For each of 6 point defects in crystals that contain selenium, the table lists the outward shift of the neighbours and gap between filled and empty levels. These are computed values, obtained with PBEsol as implemented in GPAW.

<table>
<tr><th>crystal</th><th>crystal structure</th><th>defect</th><th>mean outward shift of neighbours (Å)</th><th>gap between filled and empty levels (eV)</th></tr>
<tr><td>Ge6TeSe5</td><td>Cm</td><td>Ge vacancy (site 3 of 4), cell of 35 atoms</td><td>0.062</td><td>0.00</td></tr>
<tr><td>GaSe</td><td>–</td><td>Se-on-Ga antisite, sheet, cell of 36 atoms</td><td>0.209</td><td>0.00</td></tr>
<tr><td>Ga4SnSe7</td><td>Pc</td><td>Sn-on-Se antisite (site 6 of 7), cell of 24 atoms</td><td>-0.243</td><td>0.33</td></tr>
<tr><td>BiSb3Te3Se3</td><td>–</td><td>Se-on-Te antisite (site 3 of 3), sheet, cell of 20 atoms</td><td>-0.027</td><td>0.45</td></tr>
<tr><td>GeSeS</td><td>I2_12_12_1</td><td>Ge-on-S antisite, cell of 36 atoms</td><td>-0.203</td><td>1.16</td></tr>
<tr><td>Na6AsPSe8</td><td>P-4</td><td>Na vacancy (site 3 of 4), cell of 31 atoms</td><td>-0.010</td><td>0.00</td></tr>
</table>

There is a tendency for the gap between filled and empty levels to be smaller when the outward shift of the neighbours is larger. The tendency does not hold for the Se-on-Te antisite in BiSb3Te3Se3 and the Sn-on-Se antisite in Ga4SnSe7. With -0.027 Å against -0.243 Å, the Se-on-Te antisite in BiSb3Te3Se3 has the larger outward shift of the neighbours, but with 0.45 eV against 0.33 eV, its gap between filled and empty levels is larger.